Work function and density of states near the Fermi level of films with (001) faces

I ran 12 films with (001) faces through GPAW 26.7.0 at the PW91 level. The table gives their work function and density of states near the Fermi level. I didn't relax the structures with the method used here. They had been relaxed with PBE beforehand.

| crystal | crystal structure | film | work function (eV) | DOS within 0.2 eV of the Fermi level (states/eV per atom) |
|---|---|---|---|---|
| Pt4Ir(001) | I4/m | 7.9 Å | 5.707 | 1.58 |
| NiCu3Pt(001) | – | 13 Å, Pt at the surface | 5.335 | 0.88 |
| Rh(001) | fcc | 5.7 Å | 4.978 | 1.60 |
| Co(001) | fcc | 3.5 Å | 4.641 | 1.15 |
| CoNiSiGe(001) | P2_1/m | 17.8 Å | 4.473 | 0.56 |
| MnSi(001) | P2_13 | 4.5 Å | 4.429 | 0.64 |
| ScSb(001) | – | 12 Å, Sc at the surface | 4.337 | 0.17 |
| YScSb2(001) | – | 12 Å, Y at the surface | 4.144 | 0.19 |
| HfTiSi4(001) | – | 9 Å, Hf at the surface | 3.628 | 0.59 |
| TaNb2C3(001) | I4/mmm | 6.7 Å | 3.581 | 0.39 |
| TiN(001) | rock salt | 6.4 Å | 2.946 | 0.40 |
| HfN(001) | rock salt | 11.3 Å | 2.341 | 0.33 |

Of all these crystals, Pt4Ir(001) has the largest work function and HfN(001) the smallest. The values are 5.707 eV and 2.341 eV. There is a rough trend. A larger work function mostly comes with a higher density of states near the Fermi level. Compare ScSb(001) with TiN(001). ScSb(001) has a larger work function (4.337 eV against 2.946 eV). Its density of states near the Fermi level, though, is lower: 0.17 states/eV per atom against 0.40 states/eV per atom. Likewise for YScSb2(001) and TaNb2C3(001). For YScSb2(001) the work function is 4.144 eV, for TaNb2C3(001) it is 3.581 eV. So YScSb2(001) has the larger work function. But the density of states near the Fermi level of YScSb2(001) (0.19 states/eV per atom) is lower than that of TaNb2C3(001) (0.39 states/eV per atom).